Here are the maximum shift of a host atom and defect formation energy of 12 point defects in crystals that contain zinc. None of these values is taken from experiment: each comes from my own PET-OMat-S calculation in UPET.

```
crystal      crystal structure                                                                 defect  max. shift of a host atom (Å)  defect formation energy (eV)
Zn2Pt             antifluorite                                       B interstitial, cell of 25 atoms                            2.6                          0.58
Zn6TeSe3S2                  Pm                                      Se interstitial, cell of 25 atoms                            1.2                          2.25
ZnTe               zinc blende                                       H interstitial, cell of 33 atoms                            1.1                          1.62
MgZn2Cd3Te6               P3m1                             Te vacancy (site 4 of 6), cell of 35 atoms                            1.1                          2.58
ZnCdSe2                   P3m1                            Se vacancy (next to 4 Cd), cell of 31 atoms                            0.7                          2.46
ZnSiN2                    P3m1                                     N-on-Si antisite, cell of 36 atoms                            0.4                          3.23
Li4ZnRh2Pb                 R3m                      Zn-on-Li antisite (site 4 of 4), cell of 32 atoms                            0.2                         -0.17
ZnO                     I4/mmm  Zn vacancy, −0.8% biaxial strain in the (001) plane, cell of 31 atoms                            0.2                          3.35
ZnGeAsP                    R3m                                      Zn interstitial, cell of 29 atoms                            0.2                          0.42
ZnSnBi2                    R3m            Sn-on-Bi antisite (next to 1 Sn and 3 Zn), cell of 28 atoms                            0.1                          0.23
Zn2SeS                     R3m                                     S-on-Se antisite, cell of 28 atoms                            0.1                         -0.24
Mg4ZnS5                   C2/m                             S vacancy (next to 6 Mg), cell of 29 atoms                            0.0                          4.27
```

Sorting the crystals by maximum shift of a host atom does not bring their defect formation energy into any recognisable order.